Listed below are 12 crystals that contain hafnium with their effective electron mass and band gap. All values were calculated with PBEsol in VASP. All structures used here had first been relaxed with PBE.

```
crystal      structure  electron mass (mₑ)  band gap (eV)
Sr2ZrHfO6       P4/mcc               0.672          3.745
ZrHfSiGeO8          Pm               0.798          3.724
Sr2ZrHfO6         C2/m               0.607          3.669
ZrHfGe2O8           Pm               0.646          3.612
Ba7CaHf8O24      Pm-3m               0.469          3.447
HfSi2SnO8        I-4m2               0.396          2.531
ZrHfTi2O8         Imm2               1.234          2.244
LiHf2AlO6         Pmm2               0.485          2.127
Hf2Si3GeN8          Cm               0.295          1.938
LaHfNO2           Pmma               0.536          1.297
HfZn2SnN4           Pc               0.201          1.153
ZrHfGe2O8         Pmmm               0.259          0.877
```

Where the effective electron mass is larger, the band gap is mostly larger too. An exception is seen with ZrHfTi2O8 and Sr2ZrHfO6 (C2/m): ZrHfTi2O8 has the larger effective electron mass (1.234 mₑ against 0.607 mₑ), yet its band gap (2.244 eV) is smaller than that of Sr2ZrHfO6 (C2/m) (3.669 eV).

A further exception is found for LaHfNO2 and HfSi2SnO8: LaHfNO2 has the larger effective electron mass (0.536 mₑ against 0.396 mₑ), yet its band gap is smaller than that of HfSi2SnO8 (1.297 eV against 2.531 eV). The largest band gap in the table is found for Sr2ZrHfO6 (P4/mcc) (3.745 eV), and the smallest for ZrHfGe2O8 (Pmmm) (0.877 eV). The 3 crystals that contain nitrogen have a mean band gap of 1.463 eV, and the others one of 2.886 eV. Band gaps calculated with PBEsol are usually smaller than measured ones.